Elastic constant C33, shear modulus, bulk modulus and Poisson's ratio of crystals that contain copper

Calculations with PET-OMat-S in UPET gave the elastic constant C33, shear modulus, bulk modulus and Poisson's ratio of 13 crystals that contain copper. The table below shows the results.

| crystal | structure | C33 (GPa) | shear modulus (GPa) | bulk modulus (GPa) | Poisson's ratio |
|---|---|---|---|---|---|
| Al2NiCu | R3m | 250 | 44.75 | 118.57 | 0.3324 |
| CuGeTe2 | P4/mmm | 116 | 21.35 | 54.72 | 0.3274 |
| InCu2Ag | P-3m1 | 132 | 19.09 | 83.16 | 0.3934 |
| Al3Cu2Pt | P4/mmm | 219 | 27.54 | 133.18 | 0.4033 |
| TiAlNiCu | P4mm | 165 | 30.52 | 134.22 | 0.3943 |
| Co6Cu | P-3m1 | 320 | 83.11 | 164.91 | 0.2843 |
| Ni2Cu7 | P-31m | 279 | 61.01 | 157.36 | 0.3283 |
| AlNiCu2 | R-3m | 256 | 52.56 | 137.55 | 0.3305 |
| ThCu2 | P6/mmm | 103 | 25.26 | 94.51 | 0.3773 |
| TiCu3 | Fm-3m | 149 | 37.48 | 137.51 | 0.3751 |
| Ti2CoCuSn2 | P3m1 | 99 | 43.02 | 104.58 | 0.3191 |
| Cu2SiSnP4 | I-4 | 106 | 22.44 | 79.94 | 0.3717 |
| Al3Ni3CuPt | P4mm | 187 | 58.87 | 165.80 | 0.3413 |

The elastic constant C33 and the bulk modulus tend to rise together. A higher elastic constant C33 usually goes with a higher bulk modulus. Compare Al2NiCu and TiCu3. The elastic constant C33 is 250 GPa for Al2NiCu and 149 GPa for TiCu3. The bulk modulus is 118.57 GPa for Al2NiCu and 137.51 GPa for TiCu3. So Al2NiCu has the higher elastic constant C33 but the lower bulk modulus. Co6Cu has the highest elastic constant C33 in the table (320 GPa). The lowest belongs to Ti2CoCuSn2 (99 GPa). The table holds 5 crystals that contain nickel. The mean elastic constant C33 is 227 GPa for these and 156 GPa for the rest.